## Table of effective hole mass, effective electron mass and band gap for crystals that contain lithium

All 9 crystals that contain lithium in the table were run through GPAW with WC to obtain their effective hole mass, effective electron mass and band gap. No relaxation was part of these runs. The structures had already been relaxed with PBE.

| crystal | hole mass (mₑ) | electron mass (mₑ) | band gap (eV) |
|---|---|---|---|
| LiAgI2O6 (P3) | 1.8 | 1.1 | 2.0 |
| LiTaNbAgO6 (C2) | 2.5 | 1.1 | 2.3 |
| Li2NbAsO6 (R-3) | 2.2 | 0.7 | 2.4 |
| CsLiTa2O6 (Amm2) | 1.7 | 0.6 | 2.7 |
| Li2AlAgN2 (Pmn2_1) | 1.7 | 0.3 | 0.3 |
| Li2NbSbO6 (R-3) | 2.1 | 0.7 | 2.6 |
| LiZrTiBiO6 (Cm) | 1.8 | 2.3 | 2.9 |
| Na2LiGa3Se3S3 (P31c) | 0.5 | 0.4 | 0.9 |
| Na5LiS6 (Amm2) | 1.0 | 0.4 | 0.7 |

On the whole, band gap and effective electron mass rise together. Where the band gap is larger, the effective electron mass is mostly larger too. Not every pair follows the tendency. The band gap of CsLiTa2O6 is larger than that of LiAgI2O6 (2.7 eV versus 2.0 eV), while its effective electron mass of 0.6 mₑ is smaller than the 1.1 mₑ of LiAgI2O6. The 6 crystals that contain oxygen have a mean band gap of 2.5 eV, against 0.6 eV for the rest. At the top of the range sits LiZrTiBiO6, with a band gap of 2.9 eV. Li2AlAgN2 is at the bottom with 0.3 eV. Band gaps from WC typically fall short of measured values.